For 13 films with (100) faces, the density of states near the Fermi level and work function were calculated with PBE using GPAW, and the results are given in the following table.

| crystal | crystal structure | film | DOS within 0.2 eV of the Fermi level (states/eV per atom) | work function (eV) |
|---|---|---|---|---|
| Na2GaFe2As(100) | – | 8 Å, Ga at the surface | 0.749 | 3.3 |
| Ti2SiC(100) | Pmn2_1 | 7.5 Å | 0.485 | 3.7 |
| HfTiSi2(100) | Pmn2_1 | 7.4 Å | 0.607 | 3.8 |
| SrPd2As2(100) | I4/mmm | 4.4 Å | 0.451 | 3.9 |
| TiNbB2(100) | Pmn2_1 | 4.6 Å | 0.763 | 3.9 |
| Al6GaIn(100) | – | 13 Å, In at the surface | 0.424 | 3.9 |
| ZrHf2TiSi4(100) | – | 11 Å, Ti at the surface | 0.577 | 4.0 |
| MgMn2Ir(100) | Ama2 | 4.5 Å | 0.971 | 4.1 |
| Al2Cu(100) | I4/mcm | 9.1 Å | 0.380 | 4.1 |
| HfSi(100) | NiAs type | 9.4 Å | 0.502 | 4.4 |
| ZnPd2Pt2(100) | – | 8 Å, Zn at the surface | 1.178 | 4.7 |
| Pt2SiGe(100) | Pmn2_1 | 9.1 Å | 0.413 | 4.8 |
| RuWO4(100) | Cmmm | 13.6 Å | 0.598 | 5.7 |

No clear relation between the density of states near the Fermi level and the work function was apparent in this table.